# Results for point defects in crystals that contain titanium: change in volume per atom, density of states near the Fermi level and distance to the site's neighbours

For 9 point defects in crystals that contain titanium, the table reports the change in volume per atom, density of states near the Fermi level and distance to the site's neighbours as calculated with PBEsol in VASP 6.6.1.

```
crystal   crystal structure                      defect  change in volume (%)  DOS within 0.4 eV of the Fermi level (states/eV per atom)  mean distance to neighbours (Å)
Ti2W5                  Fmmm                    12.5% Zr                 1.042                                                       0.83                            2.767
Ti2Mo2CN              I-4m2   P-doped, cell of 30 atoms                 3.907                                                       0.68                            2.302
TiAg                 P4/nmm                    12.5% Hf                 1.950                                                       0.56                            2.889
Ti4WC5                 R-3m                      25% Ag                 3.305                                                       0.45                            2.268
TiNbCN               P4/mmm  Pb-doped, cell of 32 atoms                 2.788                                                       0.38                            2.266
Zr2Ti3N5             I4/mmm                       20% C                 1.698                                                       0.38                            2.228
TiGe2                  Fddd                    12.5% Hf                 1.480                                                       0.38                            2.815
TiOs              CsCl type  Au-doped, cell of 32 atoms                 0.828                                                       0.35                            2.704
Ti2ReB2              P4/mbm  Pb-doped, cell of 30 atoms                 2.548                                                       0.30                            2.700
```

In these crystals, the distance to the site's neighbours does not follow the density of states near the Fermi level in any clear way. Ti2W5 with 12.5% Zr shows the highest density of states near the Fermi level in the table, at 0.83 states/eV per atom, while Pb-doped Ti2ReB2 shows the lowest density of states near the Fermi level, at 0.30 states/eV per atom.